Calculated maximum zone-centre phonon frequency without LO shift, minimum optical phonon frequency, formation energy and density for crystals of two elements

The table below lists 7 crystals of two elements with their maximum zone-centre phonon frequency without LO shift, minimum optical phonon frequency, formation energy and density, all calculated with PET-MAD-S 1.6 in UPET.

\begin{tabular}{lrrrrr}
\hline
crystal & structure & max. phonon at Γ, no LO shift (cm⁻¹) & min. optical phonon at Γ (cm⁻¹) & formation energy (eV/atom) & density (g/cm³) \\
\hline
Ta3Au & Pm-3n & 235.95 & 56 & -0.04 & 17.361 \\
V3Ir & Pm-3n & 336.78 & 138 & -0.55 & 10.674 \\
NbZn2 & cubic Laves & 320.55 & 101 & -0.25 & 8.366 \\
Zn5Sn7 & I4mm & 182.26 & 15 & 0.20 & 6.960 \\
TiCu & R-3m & 264.28 & 101 & 0.12 & 6.575 \\
ZrH & P4\_2/mmc & 1438.50 & 156 & -0.47 & 5.820 \\
TiH2 & fluorite & 1326.26 & 1151 & -0.52 & 3.823 \\
\hline
\end{tabular}

- Crystals with a higher minimum optical phonon frequency mostly have a lower formation energy, although this is a tendency rather than a strict rule.
- Not every pair follows this. Although TiCu has a higher minimum optical phonon frequency than Ta3Au (101 cm⁻¹ against 56 cm⁻¹), its formation energy is higher (0.12 eV/atom against -0.04 eV/atom).
- For the formation energy, the two extremes are Zn5Sn7, at 0.20 eV/atom, and V3Ir, at -0.55 eV/atom.